**Bulk modulus and elastic constant C33 for crystals that contain carbon**

The table lists bulk modulus and elastic constant C33 for 15 crystals that contain carbon. I calculated all values with PBEsol in Quantum ESPRESSO.

\begin{tabular}{lrrr}
\hline
crystal & structure & bulk modulus (GPa) & C33 (GPa) \\
\hline
WSi2C3 & I-4m2 & 226.2 & 382 \\
RbC8 & P6/mmm & 103.4 & 44 \\
CaMgC2O6 & R-3 & 95.6 & 110 \\
B2SeC & I-42d & 199.8 & 409 \\
HfTi2C3 & I4/mmm & 256.5 & 551 \\
TaSiC2 & R-3m & 293.5 & 581 \\
Hf2CN4 & P-3m1 & 177.2 & 339 \\
SiC & P6\_3mc & 222.1 & 546 \\
HfSnC2 & P-4m2 & 144.1 & 204 \\
TiNbPC & P4/mmm & 213.3 & 484 \\
Zr2CO & R-3m & 216.7 & 329 \\
MgAl2C2 & P-3m1 & 138.3 & 228 \\
Al4C3 & R-3m & 165.6 & 375 \\
VInC2 & P6\_3mc & 146.7 & 229 \\
ZrGeC2 & P3m1 & 149.3 & 215 \\
\hline
\end{tabular}

Where the elastic constant C33 is higher, the bulk modulus is mostly higher as well. One exception: B2SeC has a higher elastic constant C33 than Zr2CO, 409 GPa against 329 GPa, but its bulk modulus is lower, 199.8 GPa against 216.7 GPa. The 3 crystals that contain silicon have a mean elastic constant C33 of 503 GPa. The others average 293 GPa.